The density of states near the Fermi level and work function of films with (100) faces that contain silicon from calculation

Calculations with VASP 6.6.1 at the PBEsol level supply the density of states near the Fermi level and work function of the 11 films with (100) faces that contain silicon assembled in the table.

| crystal | crystal structure | film | DOS within 0.2 eV of the Fermi level (states/eV per atom) | work function (eV) |
|---|---|---|---|---|
| Pt4Si3Ge(100) | – | 11 Å, Ge at the surface | 0.31 | 4.83 |
| NiPtSi2(100) | Pmn2_1 | 5.2 Å | 0.44 | 4.77 |
| Si3GeC2(100) | I-4m2 | 9.7 Å | 0.13 | 4.50 |
| Pt4Si2GePb(100) | – | 10 Å, Pb at the surface | 0.28 | 3.92 |
| ThAu2Si2(100) | I4/mmm | 6.5 Å | 0.54 | 4.46 |
| LaYSi(100) | I4/mmm | 8.9 Å | 1.33 | 2.79 |
| NdRh2Si2(100) | I4/mmm | 6.0 Å | 0.66 | 4.10 |
| Co2Si(100) | Pnma | 4.8 Å | 1.16 | 4.70 |
| YCuAuSi2(100) | – | 8 Å, Au at the surface | 0.47 | 4.42 |
| Ni3Si2Ge(100) | – | 8 Å, Ge at the surface | 0.56 | 4.78 |
| Pt2W5Si5Ge3(100) | – | 8 Å, Pt at the surface | 0.71 | 4.93 |

The highest density of states near the Fermi level in the set belongs to LaYSi(100) (1.33 states/eV per atom), and the lowest to Si3GeC2(100) (0.13 states/eV per atom). Within this table, the work function and the density of states near the Fermi level show no clear relation to each other. Those 5 crystals in the table that contain germanium show a mean density of states near the Fermi level of 0.40 states/eV per atom, the rest one of 0.77 states/eV per atom. Although the work functions of Co2Si(100) (4.70 eV) and Ni3Si2Ge(100) (4.78 eV) are almost equal, their densities of states near the Fermi level differ markedly, at 1.16 states/eV per atom and 0.56 states/eV per atom.